### Calculated density, band gap and volume per atom in crystals of space group I4/mmm that contain oxygen

Calculated density, band gap and volume per atom are given here for 12 crystals of space group I4/mmm that contain oxygen. The method is LAK, and the program is VASP 6.6.1. The column of mean atomic mass needs no calculation. The formula fixes it.

```
crystal,density (g/cm³),band gap (eV),volume per atom (Å³),mean atomic mass (u)
Sr2TiO4,4.876,2.569,13.969,41
ZrPb2O4,8.299,2.386,16.281,81
Ba3Sc2O5F2,5.254,4.187,16.326,52
Ba3In2O5F2,6.132,2.526,17.143,63
NaAgO,4.588,1.536,17.715,49
La2MgO4,6.261,2.986,13.870,52
Ca4Bi2O,5.147,1.008,27.391,85
Bi2SeO2,8.984,0.889,19.552,106
Bi2SO2,8.628,1.354,18.555,96
Sr2MoO4,5.501,0.000,14.454,48
Ba2ZrO4,5.867,3.753,17.381,61
Sc2TeO2,4.927,0.342,16.819,50
```

The volume per atom ranges from 13.870 Å³ for La2MgO4 to 27.391 Å³ for Ca4Bi2O. The table shows a tendency. As the mean atomic mass grows, the volume per atom mostly grows as well.

The tendency fails for ZrPb2O4 and NaAgO. The mean atomic mass is 81 u for ZrPb2O4 and 49 u for NaAgO. The volume per atom is 16.281 Å³ for ZrPb2O4 and 17.715 Å³ for NaAgO, so that of ZrPb2O4 is smaller. The mean volume per atom is 21.833 Å³ for crystals that contain bismuth. There are 3 of them. The remaining crystals average 15.995 Å³.